# Crystals that contain thulium, calculated net spin moment per atom outside the frozen 4f shells and volume per atom

Below are the net spin moment per atom outside the frozen 4f shells and volume per atom of 8 crystals that contain thulium, as calculated using PBE+U in VASP 6.6.1. The mean atomic mass column comes from the formula alone and involves no calculation.

| crystal | net moment per atom, without frozen 4f (μB) | volume per atom (Å³) | mean atomic mass (u) |
|---|---|---|---|
| TmCrSi2O7 (Cmme) | 0.000 | 10.61 | 35.37 |
| BaTmCo4O7 (Cc) | 0.077 | 13.65 | 50.31 |
| TmVO4 (I4_1/amd) | 0.000 | 13.32 | 47.31 |
| Eu2Tm3Pt3 (P6_3/mcm) | 1.815 | 24.70 | 174.49 |
| Gd2Tm3Pd2Rh4 (Pbam) | 1.294 | 20.29 | 131.43 |
| TmMnO3 (P6_3cm) | 0.000 | 12.44 | 54.37 |
| TmVSi2O7 (Cmme) | 0.000 | 10.75 | 35.28 |
| EuTmCuS3 (Cmcm) | 1.167 | 21.31 | 80.10 |

Splitting the table, the 5 crystals that contain oxygen give a mean net spin moment per atom outside the frozen 4f shells of 0.015 μB and the others 1.425 μB. Crystals whose volume per atom is larger mostly show a larger net spin moment per atom outside the frozen 4f shells as well. Compare EuTmCuS3 with Gd2Tm3Pd2Rh4: volume per atom 21.31 Å³ against 20.29 Å³, net spin moment per atom outside the frozen 4f shells 1.167 μB against 1.294 μB. Here the larger volume per atom comes with a smaller net spin moment per atom outside the frozen 4f shells, contrary to the tendency. Calculations of this kind do not show whether all of these crystals can be made, and some exist only on paper.